## Results for crystals that contain thallium, elastic constant C11 and transverse speed of sound

For 12 crystals that contain thallium, elastic constant C11 and transverse speed of sound were computed with PBE, using the unnamed code, and are collected below.

| crystal | structure | C11 (GPa) | transverse speed of sound (km/s) |
|---|---|---|---|
| Tl2WCl6 | Fm-3m | 17.97 | 0.994 |
| Tl2Te5 | I4/m | 23.17 | 0.970 |
| KTlSnF6 | P3m1 | 40.02 | 1.115 |
| TlBiTe2 | R-3m | 56.81 | 1.499 |
| Cs2TlMoF6 | Fm-3m | 59.07 | 1.401 |
| Y2InTl5 | I4/mmm | 72.50 | 1.246 |
| La2TlCdAg4 | P4/mmm | 73.76 | 1.111 |
| Sc3Tl | Cu3Au type | 88.73 | 2.136 |
| MgZrTlAg | F-43m | 100.99 | 1.846 |
| MgHfTlAg | F-43m | 107.28 | 1.747 |
| ScZnTlO4 | R3m | 202.70 | 2.554 |
| ZnAlTlO4 | R3m | 207.48 | 2.674 |

Range of transverse speed of sound: from 0.970 km/s for Tl2Te5 up to 2.674 km/s for ZnAlTlO4. Sorting by transverse speed of sound roughly sorts by elastic constant C11 as well, with a higher transverse speed of sound usually meaning a higher elastic constant C11. Not every pair follows the tendency. The transverse speed of sound of TlBiTe2 is higher than that of La2TlCdAg4 (1.499 km/s versus 1.111 km/s), while its elastic constant C11 of 56.81 GPa is lower than the 73.76 GPa of La2TlCdAg4.